**Calculated density of states near the Fermi level and work function of films that contain molybdenum**

For a first look at films that contain molybdenum, the table shows the density of states near the Fermi level and work function of 13 of them, as calculated with r2SCAN in the unnamed plane-wave code. A different method, PBEsol, was used earlier to relax the crystal structures.

| crystal | crystal structure | film | DOS within 0.2 eV of the Fermi level (states/eV per atom) | work function (eV) |
|---|---|---|---|---|
| CoMo(101) | P4/mmm | 4.3 Å | 1.23 | 4.9 |
| ReMoTe2S2(110) | Imm2 | 15.1 Å | 0.28 | 4.8 |
| TaWMo3(010) | Cm | 6.7 Å | 0.88 | 4.8 |
| W6Mo(110) | C2/m | 8.6 Å | 0.71 | 4.6 |
| MoGeC2(11-20) | P3m1 | 8.0 Å | 0.29 | 4.5 |
| TaWMo3C5(010) | – | 14 Å, Ta at the surface | 0.21 | 4.5 |
| TaWMoP3(010) | Amm2 | 9.7 Å | 0.61 | 4.5 |
| HfMoAs2(010) | Imm2 | 5.3 Å | 0.76 | 4.4 |
| VWMo3C5(010) | – | 14 Å, V at the surface | 0.23 | 4.3 |
| WMo4C5(010) | – | 14 Å, Mo at the surface | 0.31 | 4.2 |
| TaWMo(100) | Fmm2 | 6.4 Å | 1.22 | 4.0 |
| VMoN2(11-20) | P-6m2 | 6.9 Å | 0.54 | 3.8 |
| TiMo(100) | Cmmm | 4.7 Å | 1.18 | 3.5 |

For this set of crystals, there is no clear link between the work function and the density of states near the Fermi level. The work function runs from 3.5 eV for TiMo(100) up to 4.9 eV for CoMo(101).